Calculated mean nearest-neighbour distance, band gap and ionisation energy of films with (110) faces that contain selenium

This table collects calculated mean nearest-neighbour distance, band gap and ionisation energy for 16 films with (110) faces that contain selenium. All values come from r2SCAN calculations carried out in VASP.

| crystal | crystal structure | film | mean nearest-neighbour distance (Å) | band gap (eV) | ionisation energy (eV) |
|---|---|---|---|---|---|
| Pb3TeSe2(110) | P2/m | 11.4 Å | 2.93 | 0.75 | 4.814 |
| Pb2SeS(110) | P4/mmm | 9.0 Å | 2.93 | 1.02 | 4.539 |
| PbSe(110) | rock salt | 8.6 Å | 2.86 | 1.39 | 4.820 |
| MgPb2Te2Se(110) | I4mm | 6.3 Å | 2.83 | 1.00 | 4.714 |
| Mg3Te2Se(110) | – | 12 Å, Se at the surface | 2.73 | 1.10 | 4.694 |
| Hg3TeSe2(110) | – | 7 Å, Se at the surface | 2.71 | 0.66 | 5.600 |
| Cd2TeSe(110) | – | 9 Å, Te at the surface | 2.66 | 1.64 | 5.535 |
| InAgSe2(110) | I-42d | 10.7 Å | 2.58 | 1.32 | 5.883 |
| Mg2SeS(110) | P4/mmm | 5.3 Å | 2.57 | 3.45 | 5.947 |
| Li2Se(110) | antifluorite | 12.8 Å | 2.54 | 3.71 | 5.498 |
| ZrSeS(110) | Imma | 8.0 Å | 2.53 | 0.76 | 5.851 |
| MgSe(110) | zinc blende | 10.5 Å | 2.52 | 3.31 | 6.386 |
| GaAgSe2(110) | I-42d | 8.4 Å | 2.43 | 1.79 | 5.930 |
| LiGaSe2(110) | I-42d | 8.3 Å | 2.39 | 2.86 | 6.313 |
| GaCuSe2(110) | I-42d | 4.0 Å | 2.34 | 2.30 | 5.779 |
| BeSe(110) | zinc blende | 7.3 Å | 2.18 | 3.15 | 6.336 |

There is a general tendency for the mean nearest-neighbour distance to be smaller in crystals with a higher ionisation energy. Compared with GaCuSe2(110), Mg2SeS(110) has the higher ionisation energy (5.947 eV against 5.779 eV) and yet the larger mean nearest-neighbour distance (2.57 Å against 2.34 Å).